What follows is a table of mean nearest-neighbour distance and net spin moment per atom for 7 crystals that contain chlorine, computed with GPAW at the PBE level. No calculation is needed for the mean atomic mass, which is obtained from the composition given by the formula.

| crystal | mean atomic mass (u) | mean nearest-neighbour distance (Å) | net moment per atom (μB) |
|---|---|---|---|
| Cs2Fe2I3Cl3 (Cm) | 86.5 | 2.840 | 0.800 |
| Cs2ReCl6 (Fm-3m) | 73.9 | 2.682 | 0.333 |
| K2ReICl5 (I4mm) | 63.2 | 2.696 | 0.333 |
| LaCeCl6 (P-6) | 61.5 | 2.935 | 0.125 |
| MnClF (half-Heusler) | 36.5 | 2.525 | 1.667 |
| Li6FeCl8 (Fm-3m) | 25.4 | 2.535 | 0.267 |
| MnH4Cl2O2 (C2/m) | 18.0 | 1.390 | 0.556 |

Of all entries, LaCeCl6 has the largest mean nearest-neighbour distance, at 2.935 Å, while MnH4Cl2O2 has the smallest mean nearest-neighbour distance, at 1.390 Å. In general, the mean nearest-neighbour distance follows the mean atomic mass: where the mean atomic mass is higher, the mean nearest-neighbour distance is usually larger too. One departure from this trend is Cs2ReCl6: its mean atomic mass of 73.9 u is higher than that of LaCeCl6 (61.5 u), yet its mean nearest-neighbour distance, 2.682 Å, is smaller than the 2.935 Å of LaCeCl6.